Point defects in crystals that contain oxygen: maximum gap near the Fermi level and change in volume per atom

The table lists maximum gap near the Fermi level and change in volume per atom for 18 point defects in crystals that contain oxygen. All values were calculated with PBEsol in Quantum ESPRESSO.

| crystal | crystal structure | defect | max. gap near the Fermi level (eV) | change in volume (%) |
|---|---|---|---|---|
| RbIO3 | R3m | 25% Ba | 1.8 | -4.4 |
| Na2TiMoO6 | R3 | Al-doped, cell of 40 atoms | 1.7 | -1.9 |
| HfO2 | P4_2/nmc | Ta-doped, cell of 24 atoms | 3.9 | -0.6 |
| VO2 | Pnma | N-doped, cell of 24 atoms | 1.1 | -0.3 |
| MgZnO2 | P3m1 | 11.1% Al | 1.8 | 0.1 |
| BaSr7Ti8O24 | Pm-3m | La-doped, cell of 40 atoms | 2.0 | 0.1 |
| LiInO2 | I4_1/amd | 12.5% Ti | 1.9 | 0.3 |
| ZrTiPb2O6 | P4mm | Cu-doped, cell of 30 atoms | 0.4 | 0.4 |
| In2Ge2O7 | C2/m | N-doped, cell of 33 atoms | 1.1 | 0.4 |
| ScZnGaO4 | R3m | N-doped, cell of 28 atoms | 1.9 | 0.5 |
| HfSO | P2_13 | F-doped, cell of 24 atoms | 2.7 | 0.7 |
| MgCd3O4 | P-43m | 8.33% Y | 0.4 | 0.8 |
| SrTiO3 | P4/mmm | 8.33% N, +1% biaxial strain in the (001) plane | 1.3 | 0.8 |
| SrZrO3 | Pnma | Ba-doped, cell of 40 atoms | 3.7 | 1.0 |
| Li2AlGaO4 | C2/m | Si-doped, cell of 32 atoms | 4.5 | 1.0 |
| ScAlO3 | R32 | In-doped, cell of 40 atoms | 4.3 | 2.4 |
| ZrO2 | P4_2/mnm | 12.5% F | 3.5 | 2.5 |
| GeO2 | P4_2/mnm | 12.5% F, −1.6% biaxial strain in the (001) plane | 0.9 | 4.9 |

There is no clear pattern between the change in volume per atom and the maximum gap near the Fermi level in this data. The change in volume per atom spans from -4.4 % for RbIO3 with 25% Ba to 4.9 % for GeO2 with 12.5% F.